# Worked example: surface energy, band gap, electron affinity and ionisation energy for films that contain oxygen

Below are 19 films that contain oxygen. Their surface energy, band gap, electron affinity and ionisation energy were computed at the LDA level with VASP.

```
crystal            crystal structure    film  surface energy (J/m²)  band gap (eV)  electron affinity (eV)  ionisation energy (eV)
BaSrCuBrO2(11-20)                R3m   8.2 Å                  0.640            1.5                    1.78                    3.33
ScAlCu2O4(11-20)               P-3m1   4.5 Å                  1.399            1.4                    3.07                    4.52
InCuO2(11-20)               P6_3/mmc   8.2 Å                  1.105            0.3                    4.54                    4.87
Mg4ZnO5(001)                    Immm  14.8 Å                  2.543            2.0                    2.91                    4.89
HfO2(001)                     rutile   8.0 Å                  2.412            3.2                    2.32                    5.49
Li2HfO3(100)                    C2/m   4.7 Å                  0.747            4.1                    2.05                    6.11
GaInO3(10-10)               P6_3/mmc   8.6 Å                  1.197            1.3                    5.16                    6.41
Sc2TiSiO7(010)                    Cm  12.9 Å                  1.476            3.8                    2.76                    6.57
ZrHfO4(001)                   P2_1/c   8.0 Å                  1.739            3.3                    3.35                    6.66
Si2N2O(010)                   Cmc2_1  11.0 Å                  2.360            3.1                    3.71                    6.81
AlInO3(11-20)                    R3c  10.2 Å                  1.606            1.9                    4.96                    6.88
SiGeN2O(100)                    P2_1   9.5 Å                  1.938            3.0                    4.00                    7.00
AlGaO3(001)                     C2/m   5.5 Å                  2.111            2.1                    5.20                    7.31
TiO2(100)                       Pbcn   4.5 Å                  1.521            3.0                    5.13                    8.15
GeO2(0001)                    P3_121   5.6 Å                  1.979            2.1                    6.18                    8.26
HfGeO4(100)                     Cmmm   6.5 Å                  1.009            1.8                    6.56                    8.38
SiO2(110)                     rutile   5.9 Å                  1.374            4.1                    4.28                    8.41
CO2(100)                    P4_12_12   8.0 Å                  0.557            4.3                    4.14                    8.46
SiGeO4(100)                  P-42_1m   8.5 Å                  1.496            3.1                    5.62                    8.71
```

For Mg4ZnO5(001) the surface energy is 2.543 J/m², the highest value in the table. For CO2(100) it is 0.557 J/m², the lowest value. Sorting by the surface energy does not put the band gap in any clear order. The two quantities appear unrelated here.